**Density of states near the Fermi level and mean nearest-neighbour distance of films that contain tin, computed values**

All density of states near the Fermi level and mean nearest-neighbour distance values for the 9 films that contain tin below were calculated in GPAW at the PBEsol level.

\begin{tabular}{lrrrr}
\hline
crystal & crystal structure & film & DOS within 0.2 eV of the Fermi level (states/eV per atom) & mean nearest-neighbour distance (Å) \\
\hline
ScCoSn(110) & Fmmm & 6.8 Å & 0.87 & 2.54 \\
CoSn(10-10) & P6/mmm & 12.1 Å & 0.78 & 2.52 \\
InCuAgSn(11-20) & P3m1 & 4.3 Å & 0.72 & 2.60 \\
SrSnP(100) & P4/nmm & 6.5 Å & 0.25 & 2.62 \\
Cu2Au2SnPb(001) & – & 13 Å, Pb at the surface & 0.42 & 2.71 \\
CuAuSn2(10-10) & – & 7 Å, Sn at the surface & 0.53 & 2.64 \\
CuSn(10-10) & – & 7 Å, Sn at the surface & 0.52 & 2.55 \\
LiSn2As2(11-20) & R-3m & 8.0 Å & 0.31 & 2.66 \\
Al3Sn(100) & I4/mmm & 4.3 Å & 0.43 & 2.88 \\
\hline
\end{tabular}

The density of states near the Fermi level is highest for ScCoSn(110), at 0.87 states/eV per atom, and lowest for SrSnP(100), at 0.25 states/eV per atom. In general, a larger mean nearest-neighbour distance goes along with a lower density of states near the Fermi level in this set. Al3Sn(100) and SrSnP(100) go against this: Al3Sn(100) has the larger mean nearest-neighbour distance of the two (2.88 Å against 2.62 Å), yet its density of states near the Fermi level is higher (0.43 states/eV per atom against 0.25 states/eV per atom). Similar mean nearest-neighbour distances, 2.54 Å for ScCoSn(110) and 2.55 Å for CuSn(10-10), go here with distinctly different densities of states near the Fermi level, 0.87 states/eV per atom and 0.52 states/eV per atom.